### Table of volume per atom, maximum zone-centre phonon frequency without LO shift and minimum optical phonon frequency for crystals of three elements

For 9 crystals of three elements, the volume per atom, maximum zone-centre phonon frequency without LO shift and minimum optical phonon frequency were calculated with MACE-MPA-0+D3(BJ) using MACE 0.3.16 and are given below.

| crystal | structure | volume per atom (Å³) | max. phonon at Γ, no LO shift (cm⁻¹) | min. optical phonon at Γ (cm⁻¹) |
|---|---|---|---|---|
| ZnGe3O7 | C2 | 11.361 | 845.9 | −43.75 |
| GaInN2 | P3m1 | 13.550 | 655.8 | 98.33 |
| InAgSe2 | I-42d | 27.803 | 204.2 | 16.04 |
| LiNO2 | Imm2 | 10.275 | 1311.4 | 154.29 |
| Mg2ZnCl6 | C2/m | 21.616 | 309.5 | 82.61 |
| Li2GeS3 | Cmc2_1 | 19.719 | 417.8 | 68.03 |
| TaSbO5 | Pmmm | 14.094 | 912.3 | −65.11 |
| LiBiBr4 | C2/m | 29.858 | 249.7 | 44.73 |
| ScGaO3 | I4/mcm | 10.415 | 858.7 | −323.45 |

A general tendency is observed for the maximum zone-centre phonon frequency without LO shift to fall as the volume per atom rises. An exception is formed by TaSbO5 and ZnGe3O7: TaSbO5 has the larger volume per atom (14.094 Å³ against 11.361 Å³), yet its maximum zone-centre phonon frequency without LO shift is higher (912.3 cm⁻¹ against 845.9 cm⁻¹). For the 4 crystals that contain oxygen, the mean volume per atom amounts to 11.536 Å³. For all others it is 22.509 Å³. In the table, negative phonon frequencies denote imaginary frequencies, which indicate that the structure is not stable in this form.